The numbers below are calculated, not measured: net spin moments per atom for 7 crystals that contain phosphorus, obtained with LAK in VASP. Before these calculations, the structures had been relaxed with a different method, PBE. Unlike the other columns, the mean atomic mass is simply worked out from the formula.

| crystal | structure | net moment per atom (μB) | mean atomic mass (u) |
|---|---|---|---|
| Mn2P | P-62m | 1.744 | 47 |
| MnP | NiAs type | 1.406 | 43 |
| MnNiP | P-62m | 1.140 | 48 |
| Mn2AlP | P2_1 | 1.040 | 42 |
| FePtP | P-62m | 0.996 | 94 |
| Co5NiP3 | Amm2 | 0.443 | 50 |
| NaCrP2S7 | C2 | 0.273 | 33 |

Mean atomic mass and net spin moment per atom don't seem to be connected in any obvious way here. If you take the 4 entries that contain manganese, their net spin moment per atom averages 1.333 μB. For the others the average is 0.571 μB.